Crystals that contain indium: band gaps

For 9 crystals that contain indium, the band gaps were calculated with HSE06 using the unnamed code. The results are collected in the following table. The crystal structures were relaxed beforehand with PBE. The mean atomic mass is not a product of the calculations. It is fixed by the chemical formula.

```
crystal               band gap (eV)  mean atomic mass (u)
ScZn4InO7 (P6_3/mmc)            2.8                 41.02
GaInO3 (P6_3/mmc)               2.9                 46.51
In6As (R-3m)                    0.0                109.12
Sc4InN5 (R-3m)                  1.5                 36.47
GaInSbP (R3m)                   0.5                 84.32
AlIn3P2N2 (Cm)                  0.0                 57.68
In4SbAs3 (P3m1)                 0.0                100.73
In4CdAs4S (R3m)                 0.3                 90.34
AlIn2N3 (P3m1)                  1.1                 49.77
```

Crystals with a higher mean atomic mass tend to have a smaller band gap. Comparing GaInO3 with Sc4InN5 gives a counterexample. The mean atomic mass is higher for GaInO3 (46.51 u against 36.47 u), while the band gap is larger (2.9 eV against 1.5 eV). For the 3 entries that contain arsenic, the band gap averages 0.1 eV. The remaining entries average 1.5 eV.

The calculations say nothing about whether all of these crystals can be made. Some of them have not been made and exist only as proposals.